Table of volume per atom, formation energy and density for crystals of space group P-4m2

I have now computed volume per atom, formation energy and density for 6 crystals of space group P-4m2 with MACE-MPA-0+D3(BJ), running MACE, and the results are collected in the following table.

| crystal | volume per atom (Å³) | formation energy (eV/atom) | density (g/cm³) |
|---|---|---|---|
| MgZnSe2 | 24.42 | −0.9571 | 4.210 |
| NbBiO4 | 12.24 | −2.0787 | 8.274 |
| CuInS2 | 21.11 | −0.5479 | 4.768 |
| Zr3HfS8 | 20.25 | −1.4601 | 4.843 |
| GaAlN2 | 10.91 | −1.0849 | 4.745 |
| InAuSe2 | 27.58 | −0.2579 | 7.071 |

Of the crystals in the table, InAuSe2 has the highest formation energy (−0.2579 eV/atom) and NbBiO4 the lowest formation energy (−2.0787 eV/atom). As far as I can see, the volume per atom tends to follow the formation energy: where the formation energy is higher, the volume per atom is usually larger too. The trend fails for CuInS2 and MgZnSe2. CuInS2 leads in formation energy, −0.5479 eV/atom to −0.9571 eV/atom, and yet its volume per atom of 21.11 Å³ is smaller than the 24.42 Å³ of MgZnSe2.